### Computed bulk modulus, shear modulus, minimum optical phonon frequency and volume per atom across crystals that contain zirconium

This table covers 13 crystals that contain zirconium. Their bulk modulus, shear modulus, minimum optical phonon frequency and volume per atom come from PET-OMat-S calculations run in UPET.

| crystal | structure | bulk modulus (GPa) | shear modulus (GPa) | min. optical phonon at Γ (cm⁻¹) | volume per atom (Å³) |
|---|---|---|---|---|---|
| ZrTaSiGe | Pmn2_1 | 102 | 35 | 58.7 | 17.80 |
| ZrCd2 | cubic Laves | 87 | 40 | 23.2 | 21.67 |
| Zr3TiZnAl3 | Pm | 100 | 47 | 71.1 | 18.40 |
| ZrTiNiSi3 | Amm2 | 128 | 61 | 115.1 | 15.15 |
| ZrTaC | P3m1 | 167 | 72 | 24.9 | 15.46 |
| Zr2NCl | P-6m2 | 114 | 80 | 114.7 | 15.35 |
| ZrHfSi2 | P2_1/m | 144 | 89 | 114.7 | 17.44 |
| YZr2InN4 | Cmmm | 190 | 103 | 102.7 | 12.92 |
| ZrTi7N4 | Cm | 191 | 115 | 104.0 | 12.94 |
| ZrTaNb2Si8 | C222 | 160 | 117 | 113.5 | 15.19 |
| Zr4VN5 | R-3m | 238 | 128 | 103.0 | 11.50 |
| ZrTi2VN4 | P4/mmm | 249 | 140 | 118.4 | 10.22 |
| ZrHfTiN3 | P3m1 | 243 | 143 | 118.3 | 11.18 |

The highest bulk modulus in the table belongs to ZrTi2VN4, at 249 GPa, and the lowest to ZrCd2, at 87 GPa. In most pairs, the crystal with the higher bulk modulus has the smaller volume per atom. ZrTaC and ZrTiNiSi3 run against this tendency: ZrTaC has the higher bulk modulus (167 GPa against 128 GPa), yet its volume per atom is larger, 15.46 Å³ against 15.15 Å³.